With SIESTA, the minimum direct gap, ionisation energy and electron affinity were computed at the PBE level for 9 films that contain barium, which are collected in the following table. These calculations were performed on structures that had already been relaxed at the PBEsol level.

| crystal | crystal structure | film | minimum direct gap (eV) | ionisation energy (eV) | electron affinity (eV) |
|---|---|---|---|---|---|
| BaHfTe3(100) | Pnma | 8.0 Å | 0.924 | 5.360 | 4.44 |
| BaP2C(10-10) | R-3m | 7.5 Å | 1.115 | 4.171 | 3.06 |
| Ba2LaNbO6(010) | C2/m | 6.1 Å | 2.854 | 4.326 | 1.58 |
| BaCSNCl(010) | P2_1/m | 9.2 Å | 4.114 | 5.604 | 1.54 |
| BaSrPI(11-20) | R3m | 6.9 Å | 0.878 | 2.395 | 1.56 |
| BaSrHf2O6(100) | I-42m | 11.6 Å | 3.844 | 5.537 | 1.76 |
| Ba2Bi2Se3O2(010) | C2/m | 4.2 Å | 2.479 | 4.810 | 2.39 |
| BaSrZn2S2O2(010) | Amm2 | 5.8 Å | 2.287 | 4.353 | 2.07 |
| BaTe(110) | rock salt | 19.7 Å | 1.701 | 3.539 | 1.86 |

In general, a larger minimum direct gap goes with a higher ionisation energy in this table, although the relation does not hold for every pair. One deviation is found for Ba2LaNbO6(010) and BaHfTe3(100). The minimum direct gap is 2.854 eV for Ba2LaNbO6(010) and 0.924 eV for BaHfTe3(100), while the ionisation energy is 4.326 eV and 5.360 eV, so the ionisation energy of Ba2LaNbO6(010) is lower despite its larger minimum direct gap. Of all entries, BaCSNCl(010) has the highest ionisation energy, at 5.604 eV, and BaSrPI(11-20) the lowest, at 2.395 eV.